The table below lists the density, maximum atomic spin moment and density of states near the Fermi level of 9 crystals that contain nitrogen, all calculated with PBE in VASP.

| crystal | density (g/cm³) | max. spin moment of an atom (μB) | DOS within 0.2 eV of the Fermi level (states/eV per atom) |
|---|---|---|---|
| SrRuNO2 (P4/mmm) | 6.26 | 0.44 | 0.589 |
| Mn3AlN (Pm-3m) | 6.39 | 1.00 | 0.667 |
| Zr2VMoN4 (P4mm) | 7.28 | 1.27 | 0.645 |
| Mn3GaN (Pm-3m) | 7.69 | 1.03 | 0.715 |
| Mn2Co2N (Cmmm) | 7.73 | 2.55 | 0.707 |
| HfCr3N4 (Pm-3m) | 8.17 | 2.68 | 0.312 |
| HfNbCr2N2 (P4mm) | 9.64 | 0.38 | 0.402 |
| CrWCN (R3m) | 11.03 | 1.31 | 0.261 |
| CrWN2 (P-3m1) | 11.82 | 0.12 | 0.690 |

Of all the crystals in the table, HfCr3N4 has the largest maximum atomic spin moment, at 2.68 μB, and CrWN2 has the smallest, at 0.12 μB. Knowing the maximum atomic spin moment of a crystal here tells us little about its density of states near the Fermi level.